Calculated formation energy and effective electron mass of crystals that contain aluminium

Listed: 9 crystals that contain aluminium, with their formation energy and effective electron mass from WC calculations in SIESTA 5.4.2.

\begin{tabular}{lrrr}
\hline
crystal & structure & formation energy (eV/atom) & electron mass (mₑ) \\
\hline
Al2Ga3InN6 & P31m & -0.94 & 0.20 \\
Mg2ZnAl3Sb3Te3 & Cm & -0.36 & 0.10 \\
LaYAl2O6 & Imm2 & -3.49 & 0.77 \\
Al3GaAg4O8 & R-3m & -1.85 & 0.43 \\
Sc2AlGaN4 & Cm & -1.56 & 0.39 \\
Y2AlInN4 & P3m1 & -1.26 & 0.17 \\
LaYAl2O6 & R32 & -3.59 & 1.23 \\
Al2GaInO6 & R3 & -2.51 & 0.29 \\
ScZn2Al2InO8 & Pm & -2.50 & 0.31 \\
\hline
\end{tabular}

The effective electron mass tends to be smaller where the formation energy is higher. This does not hold for Al3GaAg4O8 and Al2GaInO6. The formation energy of Al3GaAg4O8, -1.85 eV/atom, exceeds the -2.51 eV/atom of Al2GaInO6, but the effective electron mass of Al3GaAg4O8 is larger: 0.43 mₑ against 0.29 mₑ. The 5 crystals that contain oxygen have a mean formation energy of -2.79 eV/atom, the others one of -1.03 eV/atom. Range of the formation energy: from -3.59 eV/atom for LaYAl2O6 (R32) to -0.36 eV/atom for Mg2ZnAl3Sb3Te3.

Some of these crystals exist only on paper, and calculations of this kind do not show which of them can be made.